The table gives bulk modulus, shear modulus and lattice parameter a for 7 crystals of space group P2_1/c, calculated with r2SCAN in the unnamed code.

\begin{tabular}{lrrr}
\hline
crystal & bulk modulus (GPa) & shear modulus (GPa) & a (Å) \\
\hline
HfGeO4 & 233 & 120 & 5.499 \\
HfO2 & 206 & 103 & 5.114 \\
NiPtAs4 & 136 & 87 & 5.884 \\
ZnP4 & 67 & 41 & 5.026 \\
HfSe2 & 64 & 38 & 6.391 \\
CdP4 & 64 & 32 & 5.288 \\
HgP4 & 44 & 22 & 5.507 \\
\hline
\end{tabular}

At the ends of the bulk modulus range stand HgP4, with 44 GPa, and HfGeO4, with 233 GPa. Broadly, bulk modulus rises with shear modulus.